This table holds band gap, electron affinity and ionisation energy for 10 films that contain germanium. The calculations used LDA as implemented in CP2K. Before the calculations, the structures were relaxed with PBEsol.

| crystal | crystal structure | film | band gap (eV) | electron affinity (eV) | ionisation energy (eV) |
|---|---|---|---|---|---|
| TiGeO4(010) | Cmmm | 12.9 Å | 1.189 | 6.890 | 8.079 |
| Ge3N4(0001) | P6_3/m | 6.2 Å | 1.202 | 5.257 | 6.458 |
| GeSe2(010) | Fdd2 | 21.6 Å | 1.302 | 4.518 | 5.820 |
| Si4GeC(010) | Cm | 3.6 Å | 0.831 | 4.376 | 5.207 |
| Si3Ge4C(010) | Cm | 3.8 Å | 0.497 | 4.481 | 4.978 |
| Si2GeC(100) | Pmn2_1 | 10.2 Å | 0.285 | 4.681 | 4.966 |
| GeSn2Te2Se(11-20) | P3m1 | 8.5 Å | 0.585 | 4.266 | 4.851 |
| SiGe4(100) | C2/m | 5.7 Å, H-capped | 1.639 | 3.160 | 4.800 |
| SiGeSn2(11-20) | R3m | 8.6 Å, H-capped | 0.972 | 3.515 | 4.487 |
| Si2Ge3Sn(100) | I-4m2 | 8.1 Å, H-capped | 0.908 | 3.326 | 4.233 |

Crystals with a larger electron affinity mostly have a higher ionisation energy as well. Compare Si2GeC(100) and Si4GeC(010). Si2GeC(100) has a larger electron affinity (4.681 eV, against 4.376 eV for Si4GeC(010)), but a lower ionisation energy (4.966 eV, against 5.207 eV). Of all crystals here, TiGeO4(010) has the largest electron affinity (6.890 eV) and SiGe4(100) the smallest electron affinity (3.160 eV).